We report the band gaps of 8 crystals of space group P-4m2, calculated at the LAK level with VASP. The geometries used here come from earlier relaxations with PBEsol. The mean atomic mass comes from the formula alone and needs no calculation.

| crystal | band gap (eV) | mean atomic mass (u) |
|---|---|---|
| La2FeCoSi2 | 0.00 | 75 |
| ZrHf3Se8 | 0.67 | 105 |
| ZrHf3O8 | 5.07 | 63 |
| AlGa2Sb4As | 0.00 | 91 |
| HfNbO4 | 0.00 | 56 |
| ZrHf3S8 | 1.28 | 74 |
| HgCdSe2 | 0.45 | 118 |
| Fe2Co3Ni3 | 0.00 | 58 |

Down a single group of the periodic table, the band gap declines step by step: ZrHf3O8 5.07 eV, ZrHf3S8 1.28 eV, ZrHf3Se8 0.67 eV. No clear trend links the mean atomic mass to the band gap within this table. The mean band gap comes to 2.34 eV across the 3 crystals that contain zirconium, and to 0.09 eV across the others.